The rows hold 11 tantalum-doped crystals. Their substitution energy and density of states near the Fermi level are calculated values, obtained with PBEsol in Quantum ESPRESSO.

<table>
<tr><th>crystal</th><th>crystal structure</th><th>defect</th><th>substitution energy (eV)</th><th>DOS within 0.4 eV of the Fermi level (states/eV per atom)</th></tr>
<tr><td>ZrAl3</td><td>I4/mmm</td><td>Ta-doped, cell of 32 atoms</td><td>1.113</td><td>0.28</td></tr>
<tr><td>Ba2TiNbO6</td><td>P4/mmm</td><td>Ta-doped, cell of 40 atoms</td><td>0.930</td><td>0.22</td></tr>
<tr><td>TiWSi4</td><td>F222</td><td>Ta-doped, cell of 36 atoms</td><td>0.711</td><td>0.35</td></tr>
<tr><td>ScHf5</td><td>P-62m</td><td>Ta-doped, cell of 36 atoms</td><td>0.708</td><td>0.86</td></tr>
<tr><td>Zr3Hf</td><td>P6_3/mmc</td><td>Ta-doped, cell of 24 atoms</td><td>0.701</td><td>1.06</td></tr>
<tr><td>Hf</td><td>hcp</td><td>Ta-doped, cell of 36 atoms</td><td>0.632</td><td>0.92</td></tr>
<tr><td>Hf2MoSiC4</td><td>P3m1</td><td>Ta-doped, cell of 32 atoms</td><td>0.454</td><td>0.53</td></tr>
<tr><td>WSi2</td><td>I4/mmm</td><td>Ta-doped, −3.6% biaxial strain in the (001) plane, cell of 27 atoms</td><td>-0.079</td><td>0.18</td></tr>
<tr><td>VFeRu2</td><td>Heusler</td><td>Ta-doped, cell of 32 atoms</td><td>-0.141</td><td>0.88</td></tr>
<tr><td>TiWCS</td><td>P-6m2</td><td>Ta-doped, cell of 32 atoms</td><td>-1.573</td><td>0.43</td></tr>
<tr><td>Zr3VC4</td><td>Pm-3m</td><td>Ta-doped, cell of 32 atoms</td><td>-1.642</td><td>0.34</td></tr>
</table>

The density of states near the Fermi level ranges from 0.18 states/eV per atom for Ta-doped WSi2 to 1.06 states/eV per atom for Ta-doped Zr3Hf. Across these rows, density of states near the Fermi level and substitution energy vary without a clear pattern. The 4 crystals that contain hafnium have a mean density of states near the Fermi level of 0.84 states/eV per atom. The others average 0.38 states/eV per atom. The energies are for neutral defects, with atoms exchanged with the pure elements.